Using VASP 6.6.1, the volume per atom, maximum atomic spin moment and formation energy were calculated at the rev-vdW-DF2 level for 17 crystals that contain chlorine, and the values are summarised in the following table.

| crystal | structure | volume per atom (Å³) | max. spin moment of an atom (μB) | formation energy (eV/atom) |
|---|---|---|---|---|
| Sr2FeClO3 | P4/nmm | 15.6 | 3.4 | -2.47 |
| Cr3InCl4O4 | Fmm2 | 16.8 | 2.9 | -1.65 |
| MnFeAsCl | Pmm2 | 17.6 | 2.5 | -0.11 |
| NiCl2 | fluorite | 18.4 | 1.4 | -0.21 |
| Ni3BrCl5 | Cm | 20.1 | 1.4 | -0.73 |
| Co3BrCl5 | Cm | 20.7 | 2.5 | -0.65 |
| Mn2As3P2Cl3 | P31m | 21.1 | 4.0 | -0.32 |
| MnCrCl6 | R3 | 22.0 | 3.6 | -1.17 |
| TiCl3 | P-31m | 22.3 | 0.8 | -1.79 |
| MnCl2 | R-3m | 22.4 | 4.4 | -1.17 |
| LiAuReCl6 | R3 | 22.4 | 2.3 | -0.84 |
| VBiCl | P3m1 | 22.5 | 1.1 | -0.42 |
| AgAuReCl6 | R3 | 22.9 | 2.2 | -0.52 |
| TiCrCl6 | C2 | 23.1 | 3.0 | -1.51 |
| RuBiCl | P3m1 | 23.2 | 1.7 | 0.09 |
| MnCdCl4 | P2/m | 23.8 | 4.4 | -1.19 |
| MnPbCl6 | R3 | 25.5 | 2.8 | -1.11 |

Values of the volume per atom range from 15.6 Å³ for Sr2FeClO3 to 25.5 Å³ for MnPbCl6. For the crystals in the table, the volume per atom and the formation energy appear to be unrelated. The volume per atom of TiCl3 (22.3 Å³) is close to that of VBiCl (22.5 Å³), whereas their formation energies differ appreciably (-1.79 eV/atom and -0.42 eV/atom).